Heat capacity at 300 K, volume per atom and entropy at 298 K for crystals that contain silver

Included here are 6 crystals that contain silver, each with its heat capacity at 300 K, volume per atom and entropy at 298 K. The calculations were carried out in UPET at the PET-OMAD-S level.

| crystal | structure | isobaric heat capacity at 300 K (J/(K·mol of atoms)) | volume per atom (Å³) | entropy at 298 K (J/(K·mol of atoms)) |
|---|---|---|---|---|
| GaAgTe2 | I-42d | 24 | 30.0 | 44.5 |
| LaAgSb2 | P4/nmm | 25 | 25.5 | 46.6 |
| LiMg2Ag3 | P-3m1 | 24 | 16.9 | 37.1 |
| AgAu | P4/mmm | 25 | 16.8 | 44.2 |
| TiAg | P4/nmm | 24 | 16.5 | 34.3 |
| LiAg2Ge | Heusler | 25 | 15.6 | 39.7 |

Sorting the table by entropy at 298 K shows that the volume per atom is mostly larger where the entropy at 298 K is higher, though not in every case. LaAgSb2 and GaAgTe2 go against this tendency. The entropy at 298 K of LaAgSb2 is higher (46.6 J/(K·mol of atoms) compared with 44.5 J/(K·mol of atoms)), but its volume per atom, at 25.5 Å³, is smaller than the 30.0 Å³ of GaAgTe2.